# Calculated density, volume per atom and band gap of crystals that contain sodium

Using the unnamed code at the r2SCAN+D3(BJ) level, the density, volume per atom and band gap were computed for 8 crystals that contain sodium, and the table below reports them. The mean atomic mass listed here is derived from the formula, not computed by the workflow. It should be kept in mind that these results do not show whether the crystals can all be made, as some are purely theoretical.

| crystal | structure | density (g/cm³) | mean atomic mass (u) | volume per atom (Å³) | band gap (eV) |
|---|---|---|---|---|---|
| K3Na3Bi2 | P-6m2 | 3.39 | 75.5 | 37.025 | 0.398 |
| NaBiS2 | I4_1/amd | 5.38 | 74.0 | 22.854 | 1.019 |
| KNaTa2S6 | P4/mmm | 4.61 | 61.6 | 22.186 | 0.000 |
| NaTaO3 | R-3 | 6.63 | 50.4 | 12.623 | 5.254 |
| Na2TaNbO6 | R3 | 5.48 | 41.6 | 12.604 | 4.801 |
| NaScZn4N4 | P2/m | 5.73 | 38.5 | 11.165 | 1.302 |
| Na2La2Ti3O10 | I4/mmm | 4.99 | 36.9 | 12.272 | 2.587 |
| NaNbO3 | R-3 | 4.32 | 32.8 | 12.591 | 4.587 |

The largest volume per atom in this set belongs to K3Na3Bi2 (37.025 Å³), and the smallest volume per atom belongs to NaScZn4N4 (11.165 Å³). For most pairs of crystals in the table, the one whose mean atomic mass is higher also has the larger volume per atom. One exception is NaScZn4N4 compared with NaNbO3. Although the mean atomic mass of NaScZn4N4 is higher, at 38.5 u against 32.8 u, its volume per atom of 11.165 Å³ is smaller than the 12.591 Å³ of NaNbO3. For the 4 entries that contain oxygen, the volume per atom averages 12.522 Å³, compared with 23.307 Å³ for all other entries.